Listed below are 9 crystals that contain oxygen with their band gap, density, formation energy and effective electron mass. All values were computed with PBEsol using the unnamed code.

```json
[
  {"crystal": "LaAl2BO6", "structure": "R32", "band gap (eV)": 2.954, "density (g/cm³)": 5.0, "formation energy (eV/atom)": -2.656, "electron mass (mₑ)": 0.45},
  {"crystal": "AlCuC2O6", "structure": "R-3", "band gap (eV)": 1.399, "density (g/cm³)": 3.9, "formation energy (eV/atom)": -1.613, "electron mass (mₑ)": 1.22},
  {"crystal": "SrNiO3", "structure": "P6_3/mmc", "band gap (eV)": 1.034, "density (g/cm³)": 5.5, "formation energy (eV/atom)": -1.760, "electron mass (mₑ)": 1.22},
  {"crystal": "GeSnO4", "structure": "Pc", "band gap (eV)": 2.590, "density (g/cm³)": 4.2, "formation energy (eV/atom)": -1.495, "electron mass (mₑ)": 0.46},
  {"crystal": "ZrHf2SnPb4O12", "structure": "Amm2", "band gap (eV)": 2.233, "density (g/cm³)": 9.4, "formation energy (eV/atom)": -2.281, "electron mass (mₑ)": 0.32},
  {"crystal": "Zr2SO3", "structure": "Pmn2_1", "band gap (eV)": 0.910, "density (g/cm³)": 6.2, "formation energy (eV/atom)": -2.849, "electron mass (mₑ)": 0.46},
  {"crystal": "ScInO3", "structure": "Pmn2_1", "band gap (eV)": 2.302, "density (g/cm³)": 6.3, "formation energy (eV/atom)": -2.446, "electron mass (mₑ)": 0.33},
  {"crystal": "ZrSnPb2O6", "structure": "P4/mmm", "band gap (eV)": 2.339, "density (g/cm³)": 8.6, "formation energy (eV/atom)": -1.962, "electron mass (mₑ)": 0.28},
  {"crystal": "SnPbB2O6", "structure": "R-3", "band gap (eV)": 3.265, "density (g/cm³)": 6.1, "formation energy (eV/atom)": -2.021, "electron mass (mₑ)": 0.50}
]
```

Crystals with a larger effective electron mass tend to have a lower density. A deviation: SrNiO3 has effective electron mass 1.22 mₑ and density 5.5 g/cm³, while GeSnO4 has effective electron mass 0.46 mₑ and density 4.2 g/cm³. Although the effective electron mass of SrNiO3 is larger, its density is higher. Crystals that contain tin (4 in the table) average 0.39 mₑ in effective electron mass, against 0.74 mₑ for the others.